Take 8 crystals that contain bromine. Their band gaps were worked out with HSE06 in VASP, and that is what the table shows. The crystal structures were relaxed beforehand with PBE+D3(BJ), and these calculations start from those structures. Keep in mind that the mean atomic mass is fixed by the formula and isn't calculated.

```
crystal             mean atomic mass (u)  band gap (eV)
WAsBr (P6_3mc)                       113            1.1
Zn2PBr (P3m1)                         60            0.7
Zn2PBr (R3m)                          60            0.8
TiIrBr6 (C2)                          90            2.3
Ru2Br5Cl (Amm2)                       80            0.0
SeBr4 (P2_12_12_1)                    80            2.2
CrBr2 (C2/m)                          71            2.6
SbBrO (P4/nmm)                        73            2.3
```

In this table the mean atomic mass and the band gap don't show any clear relation to each other. CrBr2 comes out with the largest band gap in the table, 2.6 eV, while Ru2Br5Cl has the smallest, 0.0 eV.